The volume per atom and density of 10 crystals of space group P4/mmm were calculated with GAM, using VASP, and are collected in the table. The column for mean atomic mass is derived from the formula and does not depend on the calculations.

```
crystal,volume per atom (Å³),density (g/cm³),mean atomic mass (u)
Sr2NbAlO6,12.320,5.27,39
TiAl3Ni2,13.289,5.13,41
Ga2PN,13.820,5.54,46
NbAl3Ni2,13.498,5.97,49
SrCa2AsN,24.388,3.50,51
SrCa2SbN,25.856,3.90,61
Ti2CuRu,14.732,7.34,65
In2Ru,22.343,8.19,110
NiPt2Sn,15.609,15.10,142
HfIr,17.466,17.62,185
```

In most cases, the density is higher where the mean atomic mass is higher. SrCa2AsN and Sr2NbAlO6 run counter to this trend. The mean atomic mass is 51 u for SrCa2AsN and 39 u for Sr2NbAlO6, whereas the density is 3.50 g/cm³ and 5.27 g/cm³, so that the density of SrCa2AsN is lower despite its higher mean atomic mass. Density equals the mean atomic mass divided by the volume per atom. For SrCa2AsN the heavier atoms are more than offset by the larger volume per atom, 24.388 Å³ against 12.320 Å³ for Sr2NbAlO6, so SrCa2AsN is the less dense of the two. A mean density of 4.22 g/cm³ is found for the 3 crystals that contain strontium, against 9.27 g/cm³ for the rest. The density ranges from 3.50 g/cm³ for SrCa2AsN to 17.62 g/cm³ for HfIr.